Below you will find 8 crystals of space group Immm that contain nitrogen, together with their minimum optical phonon frequency, formation energy and maximum zone-centre phonon frequency without LO shift. These numbers were calculated using MACE 0.3.16 and MACE-MPA-0.

| crystal | min. optical phonon at Γ (cm⁻¹) | formation energy (eV/atom) | max. phonon at Γ, no LO shift (cm⁻¹) |
|---|---|---|---|
| La3Si2N3O4 | 74.8 | -2.320 | 902 |
| YIn2N3 | 113.3 | -0.429 | 455 |
| NbCr2N3 | -63.5 | -0.569 | 482 |
| Y2TaN3O | -161.5 | -1.766 | 797 |
| Hf2TiNb2N5 | -57.4 | -1.480 | 577 |
| W2MoN3 | -116.2 | 0.007 | 587 |
| Ti3CN2 | 196.8 | -1.523 | 634 |
| LuIn2N3 | 105.4 | -0.514 | 493 |

Of the crystals in the table, W2MoN3 has the highest formation energy, at 0.007 eV/atom, and La3Si2N3O4 has the lowest, at -2.320 eV/atom. The maximum zone-centre phonon frequency without LO shift and the formation energy tend to move in opposite directions in this table, although not without exception. Compared with NbCr2N3, W2MoN3 has the higher maximum zone-centre phonon frequency without LO shift (587 cm⁻¹ against 482 cm⁻¹), yet its formation energy of 0.007 eV/atom is higher than the -0.569 eV/atom of NbCr2N3. The maximum zone-centre phonon frequency without LO shift of Hf2TiNb2N5 is 577 cm⁻¹, very close to the 587 cm⁻¹ of W2MoN3. Their formation energy, on the other hand, is quite different, at -1.480 eV/atom and 0.007 eV/atom.

A word on reading the table: phonon frequencies listed as negative are really imaginary frequencies. Whenever one appears, the structure is not stable in this form.